# Crystals of three elements compared by longitudinal speed of sound, maximum zone-centre phonon frequency without LO shift and elastic constant C33

For 11 crystals of three elements, the following table gives the longitudinal speed of sound, maximum zone-centre phonon frequency without LO shift and elastic constant C33. All values were calculated with SevenNet-l3i5, using SevenNet.

```json
[
  {"crystal": "Ti3C2N", "structure": "I4/mmm", "longitudinal speed of sound (km/s)": 9.71, "max. phonon at Γ, no LO shift (cm⁻¹)": 689, "C33 (GPa)": 465},
  {"crystal": "ZnSnO3", "structure": "R32", "longitudinal speed of sound (km/s)": 5.78, "max. phonon at Γ, no LO shift (cm⁻¹)": 621, "C33 (GPa)": 228},
  {"crystal": "Mg4Cd3O7", "structure": "R-3m", "longitudinal speed of sound (km/s)": 6.38, "max. phonon at Γ, no LO shift (cm⁻¹)": 577, "C33 (GPa)": 278},
  {"crystal": "CaZn5O6", "structure": "P-4m2", "longitudinal speed of sound (km/s)": 5.54, "max. phonon at Γ, no LO shift (cm⁻¹)": 531, "C33 (GPa)": 134},
  {"crystal": "FeCoSi4", "structure": "R-3m", "longitudinal speed of sound (km/s)": 6.38, "max. phonon at Γ, no LO shift (cm⁻¹)": 357, "C33 (GPa)": 227},
  {"crystal": "FeNi2Pt", "structure": "P-6m2", "longitudinal speed of sound (km/s)": 4.53, "max. phonon at Γ, no LO shift (cm⁻¹)": 331, "C33 (GPa)": 278},
  {"crystal": "FeCoNi2", "structure": "R-3m", "longitudinal speed of sound (km/s)": 5.26, "max. phonon at Γ, no LO shift (cm⁻¹)": 327, "C33 (GPa)": 368},
  {"crystal": "Ge2TeS3", "structure": "R-3m", "longitudinal speed of sound (km/s)": 3.77, "max. phonon at Γ, no LO shift (cm⁻¹)": 306, "C33 (GPa)": 88},
  {"crystal": "TaCo6W", "structure": "P-6m2", "longitudinal speed of sound (km/s)": 5.57, "max. phonon at Γ, no LO shift (cm⁻¹)": 287, "C33 (GPa)": 453},
  {"crystal": "TiNbCo6", "structure": "P-6m2", "longitudinal speed of sound (km/s)": 5.74, "max. phonon at Γ, no LO shift (cm⁻¹)": 274, "C33 (GPa)": 331},
  {"crystal": "Hg6Sb3As", "structure": "R-3m", "longitudinal speed of sound (km/s)": 2.17, "max. phonon at Γ, no LO shift (cm⁻¹)": 91, "C33 (GPa)": 51}
]
```

Crystals with a higher maximum zone-centre phonon frequency without LO shift mostly have a higher longitudinal speed of sound as well. Compare FeNi2Pt with TiNbCo6. The maximum zone-centre phonon frequency without LO shift of FeNi2Pt is 331 cm⁻¹, that of TiNbCo6 274 cm⁻¹, and yet the longitudinal speed of sound of FeNi2Pt (4.53 km/s) is lower than that of TiNbCo6 (5.74 km/s).